This table lists the maximum zone-centre phonon frequency without LO shift, elastic constant C44 and effective hole mass of 8 crystals of space group Pm-3m, calculated with PBEsol in VASP 6.6.1.

```
crystal   max. phonon at Γ, no LO shift (cm⁻¹)  C44 (GPa)  hole mass (mₑ)
K3BrO                                    246.3      10.84             1.2
Ca3SbCl3                                 262.0      15.92             0.3
Ca4Te3Se                                 192.1      19.99             0.3
Mg3PH3                                   619.8      33.61             0.7
Ba3GeO4                                  269.2      33.77             0.8
Ca3PN                                    386.5      49.33             0.2
Ca3BiN                                   302.8      51.16             0.1
Ca3SbN                                   319.8      52.19             0.1
```

Crystals with a higher elastic constant C44 tend to have a smaller effective hole mass. Not every pair fits. The elastic constant C44 of Ba3GeO4 is higher than that of Ca3SbCl3 (33.77 GPa against 15.92 GPa), and still the effective hole mass of Ba3GeO4 is larger (0.8 mₑ against 0.3 mₑ). Among these, Ca3SbN has the highest elastic constant C44 (52.19 GPa) and K3BrO has the lowest elastic constant C44 (10.84 GPa).